Data set: crystals that contain iodine and their band gaps

This exercise uses calculated data for 15 crystals that contain iodine. The table gives band gaps, obtained with SCAN in VASP. All crystal structures had been optimized with PBE before the calculations. The calculations do not produce the mean atomic mass. That value is fixed by the composition of each crystal.

```json
[
  {"crystal": "TlGeI3", "structure": "P2_1/m", "mean atomic mass (u)": 132, "band gap (eV)": 2.1},
  {"crystal": "Cs2SnPbI6", "structure": "P4/m", "mean atomic mass (u)": 135, "band gap (eV)": 1.2},
  {"crystal": "NaAlAsI", "structure": "Fmmm", "mean atomic mass (u)": 63, "band gap (eV)": 1.6},
  {"crystal": "Cs4HI2F", "structure": "Cmmm", "mean atomic mass (u)": 101, "band gap (eV)": 3.4},
  {"crystal": "NaGeI3", "structure": "P2_1/m", "mean atomic mass (u)": 95, "band gap (eV)": 2.5},
  {"crystal": "CsPbI3", "structure": "P4/mbm", "mean atomic mass (u)": 144, "band gap (eV)": 1.8},
  {"crystal": "ZnTl2I3Cl", "structure": "P2_1", "mean atomic mass (u)": 127, "band gap (eV)": 3.4},
  {"crystal": "CsGeI2Br", "structure": "C2", "mean atomic mass (u)": 108, "band gap (eV)": 1.6},
  {"crystal": "LiBiI4", "structure": "Imma", "mean atomic mass (u)": 121, "band gap (eV)": 1.8},
  {"crystal": "Cs2Ag2I3Cl3", "structure": "Fmm2", "mean atomic mass (u)": 97, "band gap (eV)": 0.3},
  {"crystal": "Ni2PI", "structure": "Pmn2_1", "mean atomic mass (u)": 69, "band gap (eV)": 0.0},
  {"crystal": "PbI2", "structure": "rutile", "mean atomic mass (u)": 154, "band gap (eV)": 2.3},
  {"crystal": "ZnTl2I4", "structure": "P2_1", "mean atomic mass (u)": 140, "band gap (eV)": 3.3},
  {"crystal": "RbKIBr", "structure": "P4/mmm", "mean atomic mass (u)": 83, "band gap (eV)": 4.5},
  {"crystal": "Ba3As4P2I4", "structure": "P3m1", "mean atomic mass (u)": 99, "band gap (eV)": 0.0}
]
```

Split the table into two groups. The 3 crystals that contain thallium have a mean band gap of 2.9 eV. The others have a mean of 1.8 eV. Does the band gap follow the mean atomic mass? For these crystals, no clear pattern emerges.